## Calculated mean nearest-neighbour distance and work function for films that contain titanium

The table below lists the mean nearest-neighbour distance and work function of 12 films that contain titanium, all calculated with PBEsol in VASP.

```
crystal            crystal structure                     film  mean nearest-neighbour distance (Å)  work function (eV)
Ti2Pd3Pt3(111)                     –   9 Å, Pd at the surface                                2.605                 5.1
TiCo(110)                  CsCl type                    8.3 Å                                2.448                 4.2
TiSi2(010)                      Fddd                    4.1 Å                                2.458                 4.5
Zr2HfTiN2(010)                  Amm2                   11.4 Å                                2.153                 3.4
Ti3Au4Pd2(001)                     –  13 Å, Pd at the surface                                2.710                 4.9
TiGe2(010)                         –  11 Å, Ge at the surface                                2.594                 4.6
MgTiNi2Bi2(11-20)                R3m                    6.4 Å                                2.516                 4.3
TiTaSi3Ge(100)                    C2                    6.3 Å                                2.562                 4.4
HfTiN(010)                    Pmn2_1                   10.3 Å                                2.116                 3.7
Ti4Si3C(100)                       –   13 Å, C at the surface                                2.288                 3.0
TiTaSi4(110)                    F222                    8.3 Å                                2.507                 4.3
Ti2SiGe3(100)                     C2                    4.3 Å                                2.550                 4.5
```

The work function and the mean nearest-neighbour distance are broadly linked, in that crystals with a larger work function mostly show a larger mean nearest-neighbour distance. One exception is TiSi2(010). Its work function of 4.5 eV is larger than the 4.3 eV of MgTiNi2Bi2(11-20), but its mean nearest-neighbour distance, at 2.458 Å, is smaller than that of MgTiNi2Bi2(11-20), at 2.516 Å. Of all the crystals in the table, Ti3Au4Pd2(001) has the largest mean nearest-neighbour distance, at 2.710 Å, and HfTiN(010) has the smallest, at 2.116 Å.